The c-axis phonon-limited electron mobility at 300 K, effective electron mass and minimum direct gap given here for 13 crystals that contain arsenic came from r2SCAN calculations run in VASP. The mobility also draws on other calculations: HSE06 bands from VASP, and GGA electron–phonon couplings from Quantum ESPRESSO.

```
crystal     structure  c-axis phonon-limited electron mobility at 300 K (cm²/(V s))  electron mass (mₑ)  minimum direct gap (eV)
In3AsP2         I-4m2                                                          6095                0.05                    0.687
Al2GaBiAs2      I-4m2                                                         11252                0.05                    0.705
AlGa2InAs4      P-4m2                                                          6333                0.06                    0.871
AlGa2As3        I-4m2                                                          4707                0.08                    1.361
ZnAlAsSe          R3m                                                          1156                0.14                    2.003
Al2BAsP2         P3m1                                                           355                0.20                    0.881
Al2GaSbAs2      I-4m2                                                           574                0.20                    1.384
ZnAlAsS           R3m                                                           639                0.20                    1.814
Al2BAsP2        I-4m2                                                            91                0.34                    1.131
Al2GaAs2P       I-4m2                                                           456                0.34                    1.819
SrAsH             R3m                                                            73                0.38                    1.988
BaAsH             R3m                                                            51                0.42                    1.453
SrCa2As2        P-3m1                                                            23                0.71                    2.287
```

The highest c-axis phonon-limited electron mobility at 300 K in the table belonged to Al2GaBiAs2 (11252 cm²/(V s)), the lowest to SrCa2As2 (23 cm²/(V s)). In most pairs of crystals, the one with the larger effective electron mass had the lower c-axis phonon-limited electron mobility at 300 K. An example that did not follow was AlGa2InAs4 against In3AsP2. The effective electron mass was 0.06 mₑ for AlGa2InAs4 and 0.05 mₑ for In3AsP2, yet the c-axis phonon-limited electron mobility at 300 K of AlGa2InAs4 (6333 cm²/(V s)) was higher than that of In3AsP2 (6095 cm²/(V s)).